This table contains band gap, volume per atom and Poisson's ratio of 13 crystals that contain phosphorus. The values come from LAK calculations run in VASP 6.6.1.

```
crystal      structure  band gap (eV)  volume per atom (Å³)  Poisson's ratio
InP           wurtzite            1.4                 26.73             0.31
InP        zinc blende            1.3                 26.69             0.27
Al2InAsP2         P3m1            1.5                 23.55             0.25
AlP        zinc blende            2.4                 20.77             0.24
Al4AsP3          P-43m            2.1                 21.41             0.24
LaP          rock salt            0.4                 28.75             0.24
Al4As3P          P-43m            2.1                 22.81             0.23
Al4As3P           Pmm2            2.1                 22.80             0.23
Al3As2P          I-4m2            2.2                 22.57             0.23
GaAlP2           P-4m2            2.3                 20.89             0.23
GaP        zinc blende            2.3                 21.00             0.22
GaP           wurtzite            2.1                 21.01             0.21
BP         zinc blende            1.8                 11.81             0.10
```

The data show a tendency for volume per atom to increase with Poisson's ratio: entries with a higher Poisson's ratio mostly have a larger volume per atom. AlP and Al4As3P (P-43m) do not follow this tendency. AlP has the higher Poisson's ratio (0.24 against 0.23), but its volume per atom is smaller (20.77 Å³ against 22.81 Å³). The series BP 0.10, AlP 0.24, GaP (zinc blende) 0.22, InP (zinc blende) 0.27 shows no steady trend in Poisson's ratio, although only one element changes down its group.